**Computed maximum shift of a host atom and outward shift of the neighbours of point defects in crystals that contain oxygen**

Each row of the table is one of 7 point defects in crystals that contain oxygen, and the columns give the maximum shift of a host atom and outward shift of the neighbours. All values come from calculations with PET-OMat-S, run in UPET.

<table>
<tr><th>crystal</th><th>crystal structure</th><th>defect</th><th>max. shift of a host atom (Å)</th><th>mean outward shift of neighbours (Å)</th></tr>
<tr><td>WTeO6</td><td>R-3</td><td>W-on-Te antisite, +1% biaxial strain in the (0001) plane, cell of 32 atoms</td><td>0.04</td><td>0.0</td></tr>
<tr><td>LaTaO4</td><td>P2_1/c</td><td>O vacancy (site 4 of 4), cell of 23 atoms</td><td>0.16</td><td>0.0</td></tr>
<tr><td>CaSnO3</td><td>R-3</td><td>Ca vacancy, cell of 29 atoms</td><td>0.22</td><td>0.2</td></tr>
<tr><td>Ba2ZrO4</td><td>I4/mmm</td><td>Ba vacancy, cell of 34 atoms</td><td>0.28</td><td>0.2</td></tr>
<tr><td>Ca2PbO4</td><td>Pbam</td><td>Ca vacancy, cell of 27 atoms</td><td>0.33</td><td>0.2</td></tr>
<tr><td>Zn2CdO3</td><td>P3m1</td><td>Zn vacancy (site 3 of 4), cell of 47 atoms</td><td>0.21</td><td>0.2</td></tr>
<tr><td>CaMgO4</td><td>P2_1/c</td><td>Ca vacancy, cell of 23 atoms</td><td>0.46</td><td>0.3</td></tr>
</table>

The maximum shift of a host atom ranges from 0.04 Å for the W-on-Te antisite in WTeO6 to 0.46 Å for the Ca vacancy in CaMgO4. Looking at the maximum shift of a host atom and the outward shift of the neighbours side by side, the two tend to rise together. Averaged over the 3 crystals that contain calcium, the maximum shift of a host atom is 0.34 Å. For the remaining crystals the mean is 0.17 Å.